## Crystals of space group R-3m that contain oxygen: band gap, density and mean nearest-neighbour distance

For 13 crystals of space group R-3m that contain oxygen we calculated the band gap, density and mean nearest-neighbour distance with LDA, using CP2K, and the results are collected in the following table. The column with the mean atomic mass needs no calculation, since the formula fixes it.

```
crystal	band gap (eV)	density (g/cm³)	mean nearest-neighbour distance (Å)	mean atomic mass (u)
NiHgO2	0.000	10.3	2.11	72.82
BiOF	2.687	9.0	2.33	81.33
NaTlO2	0.654	8.3	2.32	64.84
RbTlO2	0.912	8.2	2.44	80.46
ZnCd4O5	0.000	8.2	2.27	59.50
MgHgO2	1.834	8.2	2.00	64.22
CdNiO2	0.000	8.0	2.13	50.78
KTlO2	0.988	7.5	2.40	68.87
RbLaO2	3.109	5.6	2.56	64.09
KLaO2	3.485	4.9	2.53	52.50
IN2O	0.000	4.7	1.99	42.73
MgTi4O8	0.000	4.1	1.98	26.44
B6O	2.026	2.7	1.57	11.55
```

On the whole, the mean atomic mass goes up with the density: where the density is higher, the mean atomic mass tends to be higher too. ZnCd4O5 and KTlO2 go against this. Although ZnCd4O5 has the higher density of the two, 8.2 g/cm³ against 7.5 g/cm³, its mean atomic mass is lower, 59.50 u against 68.87 u. It may seem odd that KTlO2 is less dense than ZnCd4O5 while its atoms are heavier. The explanation is the volume per atom, which is 15.15 Å³ for KTlO2 and 12.04 Å³ for ZnCd4O5. Because density is the mean atomic mass divided by this volume, the larger room per atom decides the comparison.